The table below lists degree of spin polarisation near the Fermi level, maximum atomic spin moment and density of states near the Fermi level for 13 crystals that contain strontium. These are calculated values, obtained with PBEsol using SIESTA. The mean atomic mass column comes from the chemical formula alone, not from the calculations.

```
crystal             degree of spin polarisation (%)  mean atomic mass (u)  max. spin moment of an atom (μB)  DOS within 0.2 eV of the Fermi level (states/eV per atom)
BaSrRu2O6 (P4/mmm)                              6.4                    52                              1.11                                                      0.527
SrMn2As2 (P-3m1)                               14.3                    69                              2.65                                                      0.771
SrMnSi (P4/nmm)                                21.3                    57                              2.07                                                      0.673
SrHfTi2O6 (R32)                                25.6                    46                              0.39                                                      0.457
Sr2FeRuO6 (Fm-3m)                              36.0                    43                              3.16                                                      0.470
SrNiO2 (Cmcm)                                  44.6                    45                              0.41                                                      0.421
SrTiFe2O6 (R32)                                59.9                    34                              2.62                                                      0.471
SrVNiAs2 (I-4m2)                               62.0                    69                              1.15                                                      0.474
Sr2TiCrO6 (P4/mmm)                             96.9                    37                              1.72                                                      0.298
Sr2CoWO6 (Fm-3m)                               98.5                    51                              2.56                                                      0.418
SrCaNbFeO6 (F-43m)                             99.8                    37                              0.92                                                      0.361
Sr2HfCrO6 (P4/mmm)                            100.0                    50                              1.77                                                      0.377
Sr2ZrCrO6 (P4/mmm)                            100.0                    41                              1.78                                                      0.385
```

Averaged over the 3 entries that contain chromium, the degree of spin polarisation near the Fermi level is 99.0 %, compared with 46.8 % for the remaining ones. On the whole, the density of states near the Fermi level goes down as the degree of spin polarisation near the Fermi level goes up: where the degree of spin polarisation near the Fermi level is higher, the density of states near the Fermi level is usually lower. SrVNiAs2 and SrHfTi2O6 are a case where the trend breaks. Although SrVNiAs2 has the higher degree of spin polarisation near the Fermi level, at 62.0 % versus 25.6 %, its density of states near the Fermi level is higher, at 0.474 states/eV per atom versus 0.457 states/eV per atom.